The table below lists the surface energy, work function and density of states near the Fermi level of 11 films with (010) faces, all calculated with PBEsol in GPAW.

| crystal | crystal structure | film | surface energy (J/m²) | work function (eV) | DOS within 0.2 eV of the Fermi level (states/eV per atom) |
|---|---|---|---|---|---|
| WMoO4(010) | Cmmm | 10.5 Å | 1.6 | 5.1 | 0.370 |
| BiSb3Te6(010) | Cm | 6.4 Å | 0.4 | 4.7 | 0.396 |
| Mg2Bi(010) | Amm2 | 5.3 Å | 0.6 | 3.3 | 0.421 |
| HfWO4(010) | Pmmm | 3.4 Å | 1.3 | 4.7 | 0.494 |
| NbAl(010) | Cmmm | 19.3 Å | 1.9 | 4.2 | 0.494 |
| Ni2Ge(010) | Pnma | 7.6 Å | 1.8 | 4.9 | 0.632 |
| PdPtSi2(010) | P2_1/m | 3.6 Å | 1.4 | 5.0 | 0.640 |
| WMo(010) | Cmme | 6.7 Å | 3.5 | 4.9 | 0.837 |
| AgW3(010) | Cmmm | 8.8 Å | 2.7 | 4.8 | 0.846 |
| CoNiCu(010) | Imm2 | 8.8 Å | 2.4 | 4.9 | 1.182 |
| TiCoMo(010) | Ima2 | 5.8 Å | 2.9 | 3.7 | 1.542 |

By and large, the higher the surface energy, the higher the density of states near the Fermi level. NbAl(010) and PdPtSi2(010) go against this tendency. NbAl(010) has the higher surface energy (1.9 J/m² against 1.4 J/m²), yet its density of states near the Fermi level is lower than that of PdPtSi2(010): 0.494 states/eV per atom compared with 0.640 states/eV per atom. Looking at density of states near the Fermi level alone, TiCoMo(010) leads with 1.542 states/eV per atom, and WMoO4(010) trails with 0.370 states/eV per atom.